Crystals of space group I4/mmm compared by density, formation energy and mean nearest-neighbour distance

This table covers 10 crystals of space group I4/mmm. It shows density, formation energy and mean nearest-neighbour distance. Each value is a PBEsol result from VASP 6.6.1.

```
crystal      density (g/cm³)  formation energy (eV/atom)  mean nearest-neighbour distance (Å)
SrLi2Nb2Se7            5.183                      -0.882                                 2.60
Ge5Te3S2               5.772                      -0.098                                 2.72
BaMnGe2                6.083                      -0.231                                 2.71
Ba3Zr2O7               6.139                      -3.274                                 2.26
Cd4PbS5                6.473                      -0.508                                 2.68
Zr2Pb3Se7              6.803                      -0.673                                 2.71
AlCo2Ni                7.725                      -0.252                                 2.49
In2AgSn2               7.973                       0.000                                 3.11
Al2CoIr               10.164                      -0.780                                 2.53
Hf4N3                 13.866                      -1.710                                 2.20
```

Compare the two ends. In2AgSn2 shows the largest mean nearest-neighbour distance, 3.11 Å. Hf4N3 shows the smallest mean nearest-neighbour distance, 2.20 Å. Mean nearest-neighbour distance and formation energy tend to move together. Where the mean nearest-neighbour distance is larger, the formation energy is mostly higher. One exception is SrLi2Nb2Se7 compared with AlCo2Ni. The mean nearest-neighbour distance of SrLi2Nb2Se7 is larger (2.60 Å against 2.49 Å). Its formation energy, -0.882 eV/atom, is still lower than the -0.252 eV/atom of AlCo2Ni.